**Comparison of density, volume per atom and formation energy across crystals of two elements**

For 11 crystals of two elements, the density, volume per atom and formation energy were calculated with PBE in Quantum ESPRESSO 7.5. The results follow. Unlike the other columns, the mean atomic mass requires no calculation, only the formula.

| crystal | structure | density (g/cm³) | mean atomic mass (u) | volume per atom (Å³) | formation energy (eV/atom) |
|---|---|---|---|---|---|
| Cd2Bi | P6/mmm | 8.980 | 145 | 26.74 | 0.11 |
| Cu2Te | C2/c | 5.645 | 85 | 24.97 | 0.15 |
| AlIn | rock salt | 4.846 | 71 | 24.30 | 0.29 |
| YN | WC type | 5.744 | 51 | 14.88 | −1.26 |
| In2Ag | P-3m1 | 7.987 | 113 | 23.39 | 0.01 |
| PdIr | P-3m1 | 16.621 | 149 | 14.92 | 0.08 |
| Ir5Sn7 | I4mm | 12.136 | 149 | 20.43 | −0.22 |
| In4Pd | Ccce | 7.633 | 113 | 24.61 | −0.20 |
| TiAu | CsCl type | 11.728 | 122 | 17.33 | −0.31 |
| K4P3 | Cmcm | 1.911 | 36 | 30.95 | −0.40 |
| ScAg2 | I4/mmm | 7.589 | 87 | 19.01 | −0.32 |

Crystals with a higher density tend to have a higher mean atomic mass as well. YN and Cu2Te depart from this. YN has the higher density (5.744 g/cm³ against 5.645 g/cm³), yet its mean atomic mass is lower (51 u against 85 u). Dividing the mean atomic mass, in u, by the volume per atom, in Å³, gives the density. A factor of 1.6605 converts the result to g/cm³. The density ranges from 1.911 g/cm³ for K4P3 to 16.621 g/cm³ for PdIr.

Densities calculated with PBE are usually slightly low, because the volumes come out slightly larger than measured.